Table of electron mean free path at 300 K, Debye temperature and longitudinal speed of sound for crystals of space group P-3m1 that contain ruthenium

The table holds calculated electron mean free path at 300 K, Debye temperature and longitudinal speed of sound. It covers 6 crystals of space group P-3m1 that contain ruthenium. The method is PBEsol, and the program is the unnamed code.

```
crystal,electron mean free path at 300 K (nm),elastic Debye temperature (K),longitudinal speed of sound (km/s)
Nb4Ru2CN,1.8,437.71,6.42
TiAl2Ru3,8.1,512.90,6.73
Al2CuRu3,3.3,488.78,6.42
AlCu2Ru,4.6,425.84,5.80
Ru3Si2,2.7,399.54,6.15
NbAl2Ru3,9.6,496.06,6.63
```

Crystals with a higher Debye temperature mostly have a longer electron mean free path at 300 K as well. Compare Nb4Ru2CN with AlCu2Ru. The Debye temperature of Nb4Ru2CN, 437.71 K, is higher than the 425.84 K of AlCu2Ru. The electron mean free path at 300 K of Nb4Ru2CN, 1.8 nm, is shorter than the 4.6 nm of AlCu2Ru. This goes against the tendency.